### Summary of effective hole mass, band gap and effective electron mass in crystals that contain titanium

Here we give calculated effective hole mass, band gap and effective electron mass for 13 crystals that contain titanium. All values come from mBJ runs in VASP 6.6.1. Prior to these calculations, each structure was relaxed using PBEsol.

| crystal | hole mass (mₑ) | band gap (eV) | electron mass (mₑ) |
|---|---|---|---|
| TiSi2SnO8 (I-4m2) | 2.44 | 3.7 | 5.657 |
| HfTiSn2O8 (I-42m) | 3.36 | 3.7 | 0.629 |
| Hf2TiPb3O9 (P3m1) | 0.75 | 3.4 | 2.101 |
| TiNi4SiO8 (F-43m) | 1.82 | 3.4 | 4.610 |
| Sr3HfTi2O9 (P-3m1) | 1.40 | 3.3 | 0.866 |
| Sr3ZrTi2O9 (P-3m1) | 1.38 | 3.2 | 0.791 |
| TiO2 (I4_1/amd) | 1.89 | 3.2 | 0.840 |
| TiSi2SnO8 (Immm) | 1.88 | 3.0 | 2.362 |
| TiSnPb2O6 (Imm2) | 0.75 | 3.0 | 0.510 |
| Ti3SiO8 (C2/m) | 2.31 | 2.5 | 1.097 |
| HfTiGe2O6 (I4mm) | 0.74 | 2.3 | 0.455 |
| TiSO (P2_13) | 0.70 | 2.0 | 1.421 |
| TiPbTeO2 (P4mm) | 0.53 | 0.5 | 0.700 |

Looking across the table, band gap and effective hole mass mostly move together, a larger band gap usually meaning a larger effective hole mass. Hf2TiPb3O9 runs against this trend: its band gap is larger than that of Ti3SiO8 (3.4 eV against 2.5 eV), yet its effective hole mass, at 0.75 mₑ, is smaller than the 2.31 mₑ of Ti3SiO8. The largest effective hole mass in the table belongs to HfTiSn2O8 (3.36 mₑ), the smallest to TiPbTeO2 (0.53 mₑ).